## Calculated values: longitudinal speed of sound and density of crystals of space group Pm

Listed here are the longitudinal speed of sound and density of 13 crystals of space group Pm. Each value was computed with SevenNet-l3i5+D3(BJ) in SevenNet 0.13.0.

| crystal | longitudinal speed of sound (km/s) | density (g/cm³) |
|---|---|---|
| ZnHg5S6 | 3.260 | 7.03 |
| Ag2C2SN2O | 2.479 | 3.88 |
| MgZn2CdO4 | 5.585 | 5.24 |
| Si4GeSnN8 | 7.992 | 4.21 |
| AlGaIn6N8 | 5.798 | 6.41 |
| Si2GeSnO8 | 8.816 | 5.57 |
| La3YO6 | 4.847 | 6.41 |
| Lu3YO6 | 4.807 | 9.25 |
| LaLu2YO6 | 4.960 | 8.14 |
| Li2C2SN2O | 4.674 | 1.61 |
| HfSi4GeN8 | 7.223 | 4.78 |
| GdY3Sc4O12 | 7.058 | 5.34 |
| Gd3YSc4O12 | 6.532 | 6.21 |

The density and the longitudinal speed of sound show no clear relation here. Of these crystals, Si2GeSnO8 has the highest longitudinal speed of sound, at 8.816 km/s. Ag2C2SN2O has the lowest longitudinal speed of sound, at 2.479 km/s. The mean longitudinal speed of sound is 8.010 km/s for the 3 crystals that contain germanium and 5.000 km/s for the rest.